## Results for copper-doped crystals: maximum atomic spin moment and substitution energy

The table below lists the maximum atomic spin moment and substitution energy of 10 copper-doped crystals, calculated with PBE in Quantum ESPRESSO 7.5.

\begin{tabular}{lrrrr}
\hline
crystal & crystal structure & defect & max. spin moment of an atom (μB) & substitution energy (eV) \\
\hline
MnZn & CsCl type & Cu-doped, cell of 32 atoms & 3.34 & 0.075 \\
Zn3CdO4 & P3m1 & Cu-doped, cell of 32 atoms & 0.56 & 2.498 \\
Mn3O4 & I4\_1/amd & Cu-doped, cell of 28 atoms & 3.72 & 1.445 \\
NiS & rock salt & Cu-doped, cell of 28 atoms & 0.28 & 0.073 \\
ZrHfO4 & P2\_1 & Cu-doped, cell of 24 atoms & 0.37 & 11.401 \\
Mg4SiGeO8 & Ima2 & Cu-doped, cell of 28 atoms & 0.62 & 5.036 \\
MgZnO2 & P3m1 & Cu-doped, cell of 36 atoms & 0.58 & 2.622 \\
Fe3Co2Ni & P-3m1 & Cu-doped, cell of 36 atoms & 2.81 & 0.340 \\
Mn2ZnSe4 & I4\_1/amd & Cu-doped, cell of 28 atoms & 3.68 & 0.535 \\
MgZnCdO3 & Imm2 & Cu-doped, cell of 30 atoms & 0.57 & 1.573 \\
\hline
\end{tabular}

In this table, the maximum atomic spin moment and the substitution energy show no clear relationship.

Defect energies are given for neutral defects, with atoms exchanged with the pure elements.